Calculated with PBE in GPAW 26.7.0, the outward shift of the neighbours and maximum shift of a host atom of 10 point defects in crystals that contain selenium are collected in the table below.

```
crystal     crystal structure                                                             defect  mean outward shift of neighbours (Å)  max. shift of a host atom (Å)
Pb2SeS                   R-3m                                        S vacancy, cell of 27 atoms                                -0.041                          0.048
Cd4Se3S                 Pm-3m                                       Se vacancy, cell of 31 atoms                                 0.077                          0.226
Li2Se            antifluorite                                       Se vacancy, cell of 47 atoms                                -0.026                          0.026
Ge2SeS                      –  Se-on-Ge antisite (next to 1 S and 2 Se), sheet, cell of 32 atoms                                 0.153                          0.351
Sb4Te5Se                    –                  Te vacancy (site 2 of 3), sheet, cell of 19 atoms                                -0.063                          0.225
Cs2Se                    Pnma                         Cs vacancy (4-fold site), cell of 23 atoms                                 0.148                          0.436
Al2GaInSe4                  –        Al vacancy (next to 1 In and 3 Se), sheet, cell of 31 atoms                                -0.546                          1.207
Sn2Pb3SeS4                 Cm                  Sn-on-Pb antisite (site 3 of 3), cell of 30 atoms                                -0.041                          0.090
Ge2SnTe2Se               P3m1                                Ge-on-Se antisite, cell of 24 atoms                                -0.112                          0.121
CdPbSeS                   R3m                                       Se vacancy, cell of 27 atoms                                -0.077                          0.360
```

Outward shift of the neighbours shows no clear dependence on maximum shift of a host atom here. With 0.153 Å, the Se-on-Ge antisite in Ge2SeS has the largest outward shift of the neighbours listed, while the Al vacancy in Al2GaInSe4 has the smallest at -0.546 Å.